**Crystals of space group I-42d that contain arsenic: band gap and lattice parameter a**

Below are calculated values of band gap and lattice parameter a for 9 crystals of space group I-42d that contain arsenic. The calculations used PBE in GPAW 26.7.0. Unlike the other columns, the mean atomic mass follows directly from the formula.

| crystal | band gap (eV) | a (Å) | mean atomic mass (u) |
|---|---|---|---|
| CdSnAs2 | 0.000 | 6.20 | 95 |
| CdGeAs2 | 0.000 | 6.04 | 84 |
| MgGeAs2 | 0.560 | 6.02 | 62 |
| CdSiAs2 | 0.387 | 5.97 | 73 |
| ZnSnAs2 | 0.000 | 5.93 | 83 |
| CuSnAs2 | 0.000 | 5.82 | 83 |
| ZnGeAs2 | 0.000 | 5.75 | 72 |
| ZnSiAs2 | 0.878 | 5.67 | 61 |
| BeGeAs2 | 0.637 | 5.45 | 58 |

CdSnAs2 has the largest lattice parameter a in the table, at 6.20 Å. BeGeAs2 has the smallest, at 5.45 Å. Sorting by lattice parameter a roughly sorts by mean atomic mass in the same direction. The match is not exact. MgGeAs2 has a larger lattice parameter a than CuSnAs2, at 6.02 Å against 5.82 Å. Yet its mean atomic mass is lower, at 62 u against 83 u.